In GPAW, with GLLB-SC, the effective electron mass, band gap and effective hole mass were calculated for 12 crystals that contain sulfur, and the table reports the results. The crystal structures had been relaxed with PBE+D3(BJ) before these calculations. The mean atomic mass is not a calculated result but follows from the formula.

| crystal | structure | electron mass (mₑ) | band gap (eV) | hole mass (mₑ) | mean atomic mass (u) |
|---|---|---|---|---|---|
| Pd3P2S8 | P-3m1 | 1.15 | 2.51 | 1.53 | 49 |
| BiSBr | Pnma | 0.47 | 3.29 | 0.85 | 107 |
| HfSnS4 | P-3m1 | 0.48 | 1.90 | 0.81 | 71 |
| W2Mo2SeS7 | Pm | 0.65 | 1.22 | 0.75 | 72 |
| MoS2 | R3m | 0.62 | 1.20 | 0.71 | 53 |
| ZrS2 | CdI2 type | 0.67 | 1.62 | 0.70 | 52 |
| ZrPtS4 | P2/m | 0.41 | 1.00 | 0.53 | 69 |
| ZrHfSeS3 | P3m1 | 0.57 | 1.16 | 0.37 | 74 |
| Zr3HfSe7S | P3m1 | 0.51 | 0.76 | 0.35 | 86 |
| Hf3TeSe2S3 | P31m | 0.54 | 0.80 | 0.31 | 102 |
| Zr2TiSe3S3 | R3 | 0.60 | 0.61 | 0.30 | 63 |
| Bi3SbTe3S3 | Pm | 0.23 | 0.63 | 0.24 | 123 |

In general, a larger effective electron mass goes with a lower mean atomic mass in this table. The tendency does not hold for Hf3TeSe2S3 and ZrPtS4. Of the two, Hf3TeSe2S3 has the larger effective electron mass (0.54 mₑ against 0.41 mₑ), while its mean atomic mass is higher: 102 u against 69 u. Likewise, W2Mo2SeS7 has a larger effective electron mass than Zr2TiSe3S3 (0.65 mₑ and 0.60 mₑ, respectively), but the mean atomic mass of W2Mo2SeS7 is higher, at 72 u against 63 u.